For 10 point defects in crystals that contain tellurium, the distance to the site's neighbours and change in volume per atom given here were obtained from calculations with r2SCAN+D4, performed in the unnamed code.

```
crystal      crystal structure                      defect  mean distance to neighbours (Å)  change in volume (%)
HgZnTe2                    R3m  Al-doped, cell of 28 atoms                           2.6739                   1.3
Zn7TeSe2S4                 R3m  Bi-doped, cell of 42 atoms                           2.8612                   2.3
ZnTe               zinc blende                    12.5% Ga                           2.7430                   2.5
Cs2TeCl6                 Fm-3m  Bi-doped, cell of 36 atoms                           2.6375                  −0.1
Zn5CdTe3Se3               P3m1  Bi-doped, cell of 36 atoms                           2.6434                   1.3
TeSe                        P2                    8.33% Sb                           2.6708                  −2.1
Sb2TeSe                   P3m1   S-doped, cell of 48 atoms                           2.7071                  −0.3
Zn3CdTe4                    Pm                    16.7% Al                           2.6948                   1.6
MgZn4Te2Se3                 Cm                    11.1% As                           2.3932                  −0.2
HgTe               zinc blende                    12.5% As                           2.5690                  −3.4
```

Of all the entries, ZnTe with 12.5% Ga shows the largest change in volume per atom (2.5 %), while HgTe with 12.5% As shows the smallest change in volume per atom (−3.4 %). In general, the change in volume per atom tends to be larger where the distance to the site's neighbours is larger.

A counterexample is provided by S-doped Sb2TeSe and Bi-doped Zn5CdTe3Se3. With a distance to the site's neighbours of 2.7071 Å, S-doped Sb2TeSe exceeds the 2.6434 Å of Bi-doped Zn5CdTe3Se3 in this respect, yet its change in volume per atom is smaller: −0.3 %, as opposed to 1.3 % for Bi-doped Zn5CdTe3Se3. Taken as a group, the 6 crystals that contain zinc reach a mean change in volume per atom of 1.5 %. The mean for the rest of the table is −1.5 %.